For 12 point defects in crystals that contain silicon, defect formation energy and maximum gap near the Fermi level were calculated with PBEsol using Quantum ESPRESSO. The results are tabulated below.

| crystal | crystal structure | defect | defect formation energy (eV) | max. gap near the Fermi level (eV) |
|---|---|---|---|---|
| Si | I4_1/amd | F interstitial, −0.8% biaxial strain in the (001) plane, cell of 33 atoms | −1.5 | 0.30 |
| SiGeSn2C4 | P-4m2 | Si-on-Ge antisite, cell of 32 atoms | −1.1 | 1.17 |
| SiPb6O8 | P6_3mc | Si-on-Pb antisite (site 1 of 2), cell of 30 atoms | −0.9 | 1.34 |
| HfSiO4 | Cmmm | H interstitial, cell of 25 atoms | 0.7 | 2.11 |
| BaTiSi3O9 | P-6c2 | H interstitial, cell of 29 atoms | 1.4 | 3.64 |
| Si3N4 | I-43d | O interstitial, cell of 29 atoms | 1.9 | 3.24 |
| Ge2SiN4 | I-42d | Li interstitial, cell of 29 atoms | 2.6 | 2.25 |
| Si4SnC5 | R3m | Sn-on-Si antisite (site 3 of 4), cell of 40 atoms | 2.6 | 0.78 |
| Li2SiO3 | Cmc2_1 | H interstitial, cell of 37 atoms | 3.6 | 4.81 |
| Si7SnC8 | Pm | C vacancy (site 6 of 8), cell of 31 atoms | 3.9 | 0.53 |
| SiSnC2 | P3m1 | C-on-Si antisite (site 3 of 3), cell of 36 atoms | 4.9 | 0.59 |
| ZrSi3O8 | P3 | Si vacancy (site 3 of 3), cell of 35 atoms | 14.9 | 3.25 |

The defect formation energy ranges from −1.5 eV for the F interstitial in Si to 14.9 eV for the Si vacancy in ZrSi3O8. The maximum gap near the Fermi level and the defect formation energy show no clear relation in this table. With almost equal maximum gap near the Fermi level, 3.24 eV for the O interstitial in Si3N4 and 3.25 eV for the Si vacancy in ZrSi3O8, the two differ clearly in defect formation energy: 1.9 eV against 14.9 eV. The defects are neutral, and their energies are for atoms exchanged with the pure elements.